The table lists the effective electron mass, band gap, effective hole mass and mean nearest-neighbour distance of 7 crystals of two elements, as calculated at the LDA+SOC level with VASP.

```
crystal,electron mass (mₑ),band gap (eV),hole mass (mₑ),mean nearest-neighbour distance (Å)
Li2Te (antifluorite),0.34,2.0,0.395,2.7599
BP (zinc blende),0.31,1.1,0.282,1.9480
AlP (zinc blende),0.31,1.4,0.345,2.3569
Li2S (antifluorite),0.38,3.1,0.679,2.4207
Li2Se (antifluorite),0.36,2.6,0.523,2.5433
GaP (zinc blende),0.30,1.4,0.212,2.3366
InP (zinc blende),0.05,0.6,0.111,2.5249
```

A tendency is observed for the band gap to be larger where the effective hole mass is larger. A departure from this tendency is seen for BP and GaP. Although the effective hole mass of BP (0.282 mₑ) is larger than that of GaP (0.212 mₑ), its band gap is smaller, at 1.1 eV against 1.4 eV. A continuous decrease of the band gap is found in the series Li2S 3.1 eV, Li2Se 2.6 eV, Li2Te 2.0 eV, where one element is successively replaced by the one below it in the same group. When the crystals are divided according to whether they contain phosphorus, mean band gaps of 1.1 eV (for the 4 that do) and 2.6 eV (for the others) are found. Of all entries, Li2S has the largest band gap and InP the smallest, with 3.1 eV and 0.6 eV respectively.